## Summary of volume per atom, shear modulus and elastic constant C11 for crystals with the antifluorite structure

This table holds calculated volume per atom, shear modulus and elastic constant C11 for 17 crystals with the antifluorite structure, obtained with PET-MAD-S 1.6 in UPET 0.3.1.

```
crystal  volume per atom (Å³)  shear modulus (GPa)  C11 (GPa)
Mg2Ge                  21.510                 45.7        119
Zn2Sn                  21.291                 10.4         66
Cd2C                   16.507                 38.9        198
Al2Au                  18.254                 38.6        135
Al2Pd                  17.261                 29.9        154
Zn2Ge                  17.767                 24.5         91
In2Au                  23.678                 15.2         80
Ga2Au                  18.844                 18.9        102
Ga2Pt                  17.539                  9.1        124
In2Pt                  21.924                 22.0        119
Mg2C                   13.412                 74.1        273
Al2Pt                  17.238                 33.3        170
Zn2Pt                  17.370                 11.1        127
Zn2C                   11.260                 72.7        305
Zn2Si                  16.875                 25.4         97
Al2Cu                  15.940                 64.4        169
Be2C                    6.748                221.8        539
```

For volume per atom, the extremes were In2Au at 23.678 Å³ and Be2C at 6.748 Å³. As a tendency, crystals with a higher elastic constant C11 showed a smaller volume per atom. Al2Au and Zn2Si went against this. Al2Au had the higher elastic constant C11, 135 GPa against 97 GPa, but its volume per atom, 18.254 Å³, was larger than the 16.875 Å³ of Zn2Si. For the crystals that contain carbon, 4 in all, the mean volume per atom came to 11.982 Å³. The others averaged 18.884 Å³.